# Mean nearest-neighbour distance, density and formation energy of crystals of three elements

The table lists 8 crystals of three elements. For each, it gives the mean nearest-neighbour distance, density and formation energy. All values were calculated with PET-MAD-S 1.6 in UPET 0.3.1.

| crystal | structure | mean nearest-neighbour distance (Å) | density (g/cm³) | formation energy (eV/atom) |
|---|---|---|---|---|
| B5Sb3As8 | Pm | 2.111 | 5.1 | 0.222 |
| Cu3AuSn4 | P-3m1 | 2.619 | 9.1 | -0.023 |
| WMoC2 | Pmm2 | 2.194 | 12.0 | -0.207 |
| Ge2Sb2S5 | Cm | 2.460 | 4.0 | -0.220 |
| MgGeAs2 | P3m1 | 2.442 | 4.1 | -0.240 |
| TiRu2Si | Heusler | 2.582 | 8.7 | -0.975 |
| Ta2Nb3N5 | R-3m | 2.186 | 11.0 | -1.081 |
| ZrTi3N4 | Pm-3m | 2.176 | 5.9 | -1.924 |

Among these crystals, Cu3AuSn4 has the largest mean nearest-neighbour distance. B5Sb3As8 has the smallest one. The formation energy and the mean nearest-neighbour distance show no clear relation in this table.